### Crystals that contain antimony: Poisson's ratio and elastic constant C33

The table covers 9 crystals that contain antimony. Their Poisson's ratio and elastic constant C33 were obtained from calculations with PET-OMAD-S in UPET.

| crystal | structure | Poisson's ratio | C33 (GPa) |
|---|---|---|---|
| Li7SbO6 | R3 | 0.2303 | 165 |
| AuSbTe2 | R3m | 0.3733 | 84 |
| Ga7Sb3P4 | R3 | 0.2574 | 130 |
| Al5SbAs4 | R3m | 0.2740 | 125 |
| In8SbAs4P3 | R3m | 0.2960 | 102 |
| Ga8SbP5N2 | R3m | 0.3092 | 174 |
| AlIn6Sb7 | I-4m2 | 0.2934 | 65 |
| Ga3In2Sb5 | R3m | 0.2840 | 88 |
| Mg4AlSb | R-3m | 0.2446 | 76 |

In this set, knowing the Poisson's ratio gives no useful indication of the elastic constant C33. AuSbTe2 marks the upper end of the Poisson's ratio range with 0.3733, and Li7SbO6 the lower end with 0.2303.